This table contains 11 crystals of space group R3m. Their density, minimum optical phonon frequency, density of states near the Fermi level and mean nearest-neighbour distance were computed in VASP with PBEsol.

| crystal | density (g/cm³) | min. optical phonon at Γ (cm⁻¹) | DOS within 0.2 eV of the Fermi level (states/eV per atom) | mean nearest-neighbour distance (Å) |
|---|---|---|---|---|
| WMoGe | 12.50 | 90.0 | 0.58 | 2.6633 |
| Ga5Sb4As | 5.52 | 33.9 | 0.03 | 2.5849 |
| CdSnP2 | 4.80 | 48.4 | 0.14 | 2.5005 |
| CuGeAsTe | 5.80 | 44.8 | 0.29 | 2.4274 |
| In2PN | 5.66 | 60.0 | 0.13 | 2.2666 |
| TiNbPC | 5.92 | 201.4 | 0.37 | 2.2628 |
| InBAs2 | 5.60 | 54.6 | 0.13 | 2.2244 |
| HfTiCO | 9.68 | 198.8 | 0.35 | 2.1765 |
| HfVCN | 10.40 | 160.9 | 0.44 | 2.1361 |
| VMoC | 7.65 | 209.9 | 0.79 | 2.0359 |
| TaSiC2 | 7.95 | 137.3 | 0.39 | 1.9565 |

For VMoC a minimum optical phonon frequency of 209.9 cm⁻¹ was obtained, the highest in the set, and for Ga5Sb4As one of 33.9 cm⁻¹, the lowest. Crystals with a higher minimum optical phonon frequency tend to have a higher density of states near the Fermi level as well. An exception is found in TiNbPC and WMoGe: the minimum optical phonon frequency of TiNbPC is higher (201.4 cm⁻¹ against 90.0 cm⁻¹), yet its density of states near the Fermi level is lower (0.37 states/eV per atom against 0.58 states/eV per atom). These calculations do not establish that all of the crystals can be made. Some of them exist only on paper.